For 9 point defects in crystals that contain tungsten we calculated change in volume per atom and density of states near the Fermi level with PBEsol, using VASP 6.6.1, and collected the results in the table.

```
crystal  crystal structure                                                               defect  change in volume (%)  DOS within 0.4 eV of the Fermi level (states/eV per atom)
NbWO4                 Cmmm                                                                25% N                   1.0                                                      0.495
ZrWN2                  P-6                                                             16.7% Hf                  -0.2                                                      0.164
WMo3                P4/mmm                    12.5% Nb, +1.5% biaxial strain in the (001) plane                   0.1                                                      0.584
WC                 WC type  F-doped, −1.5% biaxial strain in the (0001) plane, cell of 36 atoms                   0.6                                                      0.185
HfWO4               P4/mmm                                            Y-doped, cell of 24 atoms                   1.5                                                      0.541
WSi2                I4/mmm                                           Nb-doped, cell of 27 atoms                   0.8                                                      0.172
Nb2W2Mo                 Cm                                                               25% Zr                   1.9                                                      0.685
RbKWCl6              F-43m                                           Bi-doped, cell of 36 atoms                   6.3                                                      0.648
TaWMo2                P2/m                                                               25% Zr                   1.0                                                      0.509
```

Of all entries, Bi-doped RbKWCl6 has the largest change in volume per atom (6.3 %) and ZrWN2 with 16.7% Hf the smallest change in volume per atom (-0.2 %). The density of states near the Fermi level and the change in volume per atom tend to rise together: a higher density of states near the Fermi level usually comes with a larger change in volume per atom. The tendency does not hold for WMo3 with 12.5% Nb and NbWO4 with 25% N. The density of states near the Fermi level of WMo3 with 12.5% Nb is higher, at 0.584 states/eV per atom against 0.495 states/eV per atom, but its change in volume per atom is smaller: 0.1 % against 1.0 %.